**Distance to the site's neighbours and gap between filled and empty levels of point defects in crystals that contain palladium**

The following table covers 6 point defects in crystals that contain palladium. Their distance to the site's neighbours and gap between filled and empty levels are not measured values but results of PBE calculations that I carried out with the unnamed plane-wave code.

| crystal | crystal structure | defect | mean distance to neighbours (Å) | gap between filled and empty levels (eV) |
|---|---|---|---|---|
| K2PdBr4 | P4/mmm | Cl-doped, cell of 28 atoms | 2.35 | 1.21 |
| Li2PdO2 | Immm | 10% N | 2.06 | 0.46 |
| Rb4Ni3Pd3S8 | C2 | Cr-doped, cell of 36 atoms | 2.37 | 0.26 |
| PdTe2 | Pa-3 | Co-doped, cell of 24 atoms | 2.59 | 0.00 |
| ZrPdSn | half-Heusler | P-doped, cell of 24 atoms | 2.66 | 0.00 |
| Zr4Pd3PtSi4 | Pm | Sc-doped, cell of 24 atoms | 3.08 | 0.00 |

Where one crystal has a larger gap between filled and empty levels than another, its distance to the site's neighbours is in most cases smaller. The tendency does not hold for Cl-doped K2PdBr4 and Li2PdO2 with 10% N. The gap between filled and empty levels is 1.21 eV for Cl-doped K2PdBr4 and 0.46 eV for Li2PdO2 with 10% N, so it is larger for Cl-doped K2PdBr4, whereas the distance to the site's neighbours of Cl-doped K2PdBr4 (2.35 Å) is larger than that of Li2PdO2 with 10% N (2.06 Å).